For this part of the report we calculated the Poisson's ratio, bulk modulus, maximum zone-centre phonon frequency without LO shift and density of 6 crystals that contain hafnium using MACE-MPA-0 in MACE 0.3.16, and the results are collected in the table.

\begin{tabular}{lrrrr}
\hline
crystal & Poisson's ratio & bulk modulus (GPa) & max. phonon at Γ, no LO shift (cm⁻¹) & density (g/cm³) \\
\hline
Hf2Ti2TaN5 (Imm2) & 0.3164 & 266.5 & 524.24 & 10.873 \\
HfNbNi6 (P-6m2) & 0.3121 & 204.9 & 230.60 & 10.214 \\
HfVN2 (P4/mmm) & 0.3068 & 239.0 & 464.44 & 10.195 \\
Zr3HfSi4O4 (I4mm) & 0.2764 & 186.8 & 483.31 & 6.540 \\
Hf2SiGeO8 (Cmm2) & 0.2614 & 208.0 & 829.23 & 7.644 \\
HfMoSi4 (P4/mmm) & 0.2103 & 178.9 & 376.18 & 7.457 \\
\hline
\end{tabular}

Crystals with a higher density mostly also have a higher bulk modulus. This does not hold for HfNbNi6 and HfVN2, though: the density of HfNbNi6 is higher (10.214 g/cm³ compared with 10.195 g/cm³), yet its bulk modulus is lower than that of HfVN2 (204.9 GPa compared with 239.0 GPa). The highest bulk modulus we found belongs to Hf2Ti2TaN5, at 266.5 GPa. The lowest belongs to HfMoSi4, at 178.9 GPa. The 3 crystals that contain silicon have a mean bulk modulus of 191.2 GPa, compared with 236.8 GPa for the others.